A table of net spin moment per atom and mean nearest-neighbour distance for crystals of space group C2/m

The table below collects the net spin moment per atom and mean nearest-neighbour distance for 11 crystals of space group C2/m, computed with PBE in the unnamed plane-wave code. Mean atomic mass is different: there is no calculation behind it, just the chemical formula.

| crystal | net moment per atom (μB) | mean nearest-neighbour distance (Å) | mean atomic mass (u) |
|---|---|---|---|
| V6O13 | 0.21 | 1.7634 | 27 |
| MnAl2FeF10 | 0.64 | 1.8424 | 25 |
| CoNiPd2O4 | 0.12 | 1.9402 | 49 |
| CrAgO2 | 0.00 | 2.0333 | 48 |
| K2MgMnF6 | 0.50 | 2.2034 | 27 |
| FeNi | 1.62 | 2.5023 | 57 |
| Fe3Ni2Pt | 1.62 | 2.5637 | 80 |
| Cd4Co3 | 0.54 | 2.5654 | 89 |
| Mn3Fe2CoPt2 | 2.21 | 2.5960 | 91 |
| Ta2MnCrW2 | 0.20 | 2.6647 | 139 |
| Ni2AgAu | 0.21 | 2.6892 | 106 |

If we look down the mean nearest-neighbour distance column, Ni2AgAu has the largest mean nearest-neighbour distance, 2.6892 Å, while V6O13 has the smallest mean nearest-neighbour distance, 1.7634 Å. As a rough rule in this table, a higher mean atomic mass goes along with a larger mean nearest-neighbour distance, with some exceptions. One exception is CoNiPd2O4 against K2MgMnF6: CoNiPd2O4 has the higher mean atomic mass (49 u against 27 u), yet its mean nearest-neighbour distance is smaller, 1.9402 Å against 2.2034 Å.